### Calculated elastic constant C44, Debye temperature and shear modulus of crystals of the CsCl type

We report the elastic constant C44, Debye temperature and shear modulus of 8 crystals of the CsCl type. The values were obtained from PET-OMAD-S calculations in UPET 0.3.1.

| crystal | C44 (GPa) | elastic Debye temperature (K) | shear modulus (GPa) |
|---|---|---|---|
| AlPd | 82.28 | 360.8 | 53 |
| MgTl | 10.07 | 133.4 | 10 |
| GaPd | 50.73 | 245.6 | 32 |
| LaAu | 12.77 | 118.5 | 12 |
| ZrRu | 60.30 | 371.0 | 77 |
| RbBr | 7.19 | 156.9 | 10 |
| LiAg | 35.48 | 205.3 | 14 |
| LaCu | 18.36 | 164.0 | 14 |

Crystals with a higher shear modulus tend to have a higher elastic constant C44 as well. The tendency does not hold for ZrRu and AlPd. Although ZrRu has a higher shear modulus, 77 GPa compared with 53 GPa, its elastic constant C44 of 60.30 GPa is lower than the 82.28 GPa of AlPd.